None of the numbers in this table were measured. They are the maximum atomic spin moment and maximum gap near the Fermi level of 11 point defects in crystals that contain nitrogen, computed with PBE in CP2K. The atomic positions and cell shapes come from an earlier relaxation with PBEsol, a different method from the one used for the values themselves.

<table>
<tr><th>crystal</th><th>crystal structure</th><th>defect</th><th>max. spin moment of an atom (μB)</th><th>max. gap near the Fermi level (eV)</th></tr>
<tr><td>ScAl4InN6</td><td>Cm</td><td>Cd-doped, cell of 36 atoms</td><td>0.4</td><td>2.299</td></tr>
<tr><td>Sc3In2N5</td><td>C2/m</td><td>Pb-doped, cell of 30 atoms</td><td>0.3</td><td>0.900</td></tr>
<tr><td>Ge2SnN4</td><td>R3m</td><td>Al-doped, cell of 28 atoms</td><td>0.1</td><td>1.493</td></tr>
<tr><td>Sc2Al3GaN6</td><td>Cm</td><td>N vacancy (next to 1 Al, 1 Ga and 2 Sc), cell of 35 atoms</td><td>0.3</td><td>1.346</td></tr>
<tr><td>ScInN2</td><td>R-3m</td><td>Pb-doped, −2% biaxial strain in the (0001) plane, cell of 28 atoms</td><td>0.3</td><td>0.594</td></tr>
<tr><td>Si3Ge3N8</td><td>R3</td><td>Si vacancy, cell of 27 atoms</td><td>0.8</td><td>1.895</td></tr>
<tr><td>Si2N2O</td><td>Cmc2_1</td><td>S-doped, cell of 30 atoms</td><td>0.7</td><td>2.811</td></tr>
<tr><td>Al2Ga2InN5</td><td>Cm</td><td>Ga vacancy (site 2 of 2), cell of 29 atoms</td><td>0.8</td><td>1.055</td></tr>
<tr><td>Ca2NCl</td><td>R-3m</td><td>Si-doped, cell of 28 atoms</td><td>0.6</td><td>1.307</td></tr>
<tr><td>Ca6MnN5</td><td>P6_3/mcm</td><td>Ca interstitial, cell of 25 atoms</td><td>2.2</td><td>0.473</td></tr>
<tr><td>AlN</td><td>wurtzite</td><td>Al interstitial, cell of 49 atoms</td><td>0.3</td><td>2.066</td></tr>
</table>

In this table, the maximum gap near the Fermi level and the maximum atomic spin moment show no clear relation to each other. The maximum gap near the Fermi level ranges from 0.473 eV for the Ca interstitial in Ca6MnN5 up to 2.811 eV for S-doped Si2N2O.